The following table brings together 9 crystals of four elements, with volume per atom, minimum direct gap and density for each, as calculated with r2SCAN+rVV10 in the unnamed program.

\begin{tabular}{lrrr}
\hline
crystal & volume per atom (Å³) & minimum direct gap (eV) & density (g/cm³) \\
\hline
Ga3In3TeSe5 (Cm) & 27.96 & 1.0 & 5.33 \\
InGeBi3Se7 (P3m1) & 27.09 & 0.8 & 6.98 \\
AlGaAsP (Pmm2) & 21.39 & 1.7 & 3.93 \\
SiGePb2N4 (P3m1) & 15.81 & 1.9 & 7.50 \\
MgZn2Cd3O6 (P31m) & 13.79 & 0.7 & 5.90 \\
BaSn2PbO6 (P4/mmm) & 13.69 & 2.8 & 8.22 \\
HfTa2GeO8 (Pmm2) & 11.45 & 1.5 & 8.96 \\
Mg2ZnCdO4 (P4/mmm) & 10.54 & 3.1 & 5.72 \\
Zr2SiGeO8 (I-4) & 10.11 & 4.9 & 5.63 \\
\hline
\end{tabular}

Broadly speaking, a larger minimum direct gap goes hand in hand with a smaller volume per atom in this table. Not every crystal follows suit. Although Ga3In3TeSe5 exceeds MgZn2Cd3O6 in minimum direct gap, with 1.0 eV against 0.7 eV, its volume per atom of 27.96 Å³ is larger than that of MgZn2Cd3O6, which is 13.79 Å³. A mean volume per atom of 11.92 Å³ for the 5 crystals that contain oxygen stands against 23.06 Å³ for all the others. Zr2SiGeO8 has the smallest volume per atom in the table (10.11 Å³), and Ga3In3TeSe5 the largest (27.96 Å³).